The density and lattice parameter a of 9 crystals of space group P4/mmm that contain sulfur follow, all computed in CP2K with rev-vdW-DF2.

```
crystal   density (g/cm³)  a (Å)
Ge2TeS                5.2   4.10
Sn2TeS                5.5   4.39
HfPbSO2               8.6   4.10
Hf2H4SeS              5.3   3.88
PbSnS2                6.1   4.23
Zn3SnS4               4.9   3.80
Pb2TeS                7.4   4.50
Cd2TeS                6.4   4.13
SiH2S                 2.1   3.36
```

Of all entries, Pb2TeS has the largest lattice parameter a, 4.50 Å, and SiH2S the smallest, 3.36 Å. Crystals with a higher density tend to have a larger lattice parameter a as well.

Compare HfPbSO2 with Sn2TeS: the density of HfPbSO2 is higher at 8.6 g/cm³ (against 5.5 g/cm³), but its lattice parameter a of 4.10 Å is smaller than the 4.39 Å of Sn2TeS. In Ge2TeS 4.10 Å, Sn2TeS 4.39 Å, Pb2TeS 4.50 Å, only one element changes, moving down its group, and the lattice parameter a rises with every step.